### Calculated values of mean nearest-neighbour distance and minimum direct gap for sheets that contain carbon

For 11 sheets that contain carbon, the mean nearest-neighbour distance and minimum direct gap were calculated with PBE+D3(BJ) using VASP 6.6.1. The results are tabulated below.

```
crystal,form,mean nearest-neighbour distance (Å),minimum direct gap (eV)
SiSnCS,single layer,2.01,1.115
Ti2CO2,3 layers,1.88,0.944
Si3GeC2O4,single layer,1.73,2.315
VBiC2,single layer,2.10,1.379
BeSiCS,single layer,1.89,1.777
SiPbCS,single layer,2.03,0.544
VSbC2,single layer,2.00,1.425
Ge2CO2,single layer,1.85,1.711
NbSbC2,single layer,2.09,1.672
GaBiCS,single layer,2.14,1.662
NbBiC2,single layer,2.12,1.752
```

The minimum direct gap and the mean nearest-neighbour distance showed no evident connection across these crystals. Across the table, the mean nearest-neighbour distance ranged from 1.73 Å for Si3GeC2O4 to 2.14 Å for GaBiCS.